### Elastic constant C44, maximum zone-centre phonon frequency without LO shift and shear modulus of crystals that contain rhodium

The table lists the elastic constant C44, maximum zone-centre phonon frequency without LO shift and shear modulus of 10 crystals that contain rhodium, as calculated with PET-MAD-S 1.6 in UPET.

| crystal | structure | C44 (GPa) | max. phonon at Γ, no LO shift (cm⁻¹) | shear modulus (GPa) |
|---|---|---|---|---|
| NbV3Rh12 | Im-3m | 172 | 250 | 137.4 |
| Rh7Sn | Fm-3m | 147 | 246 | 113.9 |
| Li2AlRh | F-43m | 60 | 454 | 38.5 |
| Al3Rh | Cu3Au type | 74 | 392 | 64.3 |
| PtRhIr2 | P4mm | 158 | 212 | 145.1 |
| PtRhRu2 | P4mm | 154 | 216 | 140.1 |
| TiAl2Rh | P3m1 | 56 | 348 | 63.3 |
| Pt5Rh | P4/mmm | 49 | 204 | 47.7 |
| TiTaAlRh | P4mm | 83 | 324 | 59.2 |
| PtRhMo6 | P4/mmm | 106 | 214 | 58.6 |

Among the crystals listed, PtRhIr2 has the highest shear modulus, at 145.1 GPa, and Li2AlRh the lowest, at 38.5 GPa. The elastic constant C44 is mostly higher where the shear modulus is higher.

This tendency is not followed by Al3Rh and PtRhMo6. Although Al3Rh has the higher shear modulus (64.3 GPa against 58.6 GPa), its elastic constant C44 is lower (74 GPa against 106 GPa). When the 4 crystals that contain aluminium are taken separately, their mean shear modulus is 56.3 GPa, against 107.1 GPa for all others.